Maximum zone-centre phonon frequency without LO shift and minimum optical phonon frequency of crystals that contain oxygen

For 13 crystals that contain oxygen we calculated the maximum zone-centre phonon frequency without LO shift and minimum optical phonon frequency with PET-OMat-S, using UPET, and the results are collected in the following table.

| crystal | structure | max. phonon at Γ, no LO shift (cm⁻¹) | min. optical phonon at Γ (cm⁻¹) |
|---|---|---|---|
| MgZnO2 | P-6m2 | 486.65 | 194 |
| CaRh2O6 | P-31m | 588.87 | 168 |
| Mg3ZnO4 | C2/m | 540.00 | 145 |
| HfTi2MnO6 | R3 | 562.35 | 142 |
| MnGa4FeO8 | F-43m | 663.94 | 126 |
| Li2IrOsO6 | R-3 | 680.54 | 126 |
| NaLiNi2O4 | C2/m | 592.04 | 122 |
| MnGa2SnO6 | P-6m2 | 683.85 | 56 |
| ZrHf3O8 | P-43m | 711.75 | -132 |
| Y3MnO6 | P-62m | 561.71 | -158 |
| BaHfAl2O6 | P4/mmm | 857.87 | -226 |
| ScZr2AgO6 | I-42m | 776.87 | -227 |
| MgMnO3 | I4/mcm | 790.13 | -280 |

On the whole, the maximum zone-centre phonon frequency without LO shift goes down as the minimum optical phonon frequency goes up: where the minimum optical phonon frequency is higher, the maximum zone-centre phonon frequency without LO shift tends to be lower. Not every pair fits. Li2IrOsO6 has a minimum optical phonon frequency of 126 cm⁻¹ and Y3MnO6 one of -158 cm⁻¹, so the minimum optical phonon frequency of Li2IrOsO6 is higher, but the maximum zone-centre phonon frequency without LO shift of Li2IrOsO6 is higher: 680.54 cm⁻¹, compared with 561.71 cm⁻¹ for Y3MnO6. Of the crystals in the table, MgZnO2 has the highest minimum optical phonon frequency, at 194 cm⁻¹, and MgMnO3 has the lowest minimum optical phonon frequency, at -280 cm⁻¹. Imaginary phonon frequencies are listed in the table as negative numbers. Where one appears, the structure is not stable in this form. Not every crystal in this set is necessarily one that can be made. Calculations like these do not settle that question, and some of the entries exist only on paper.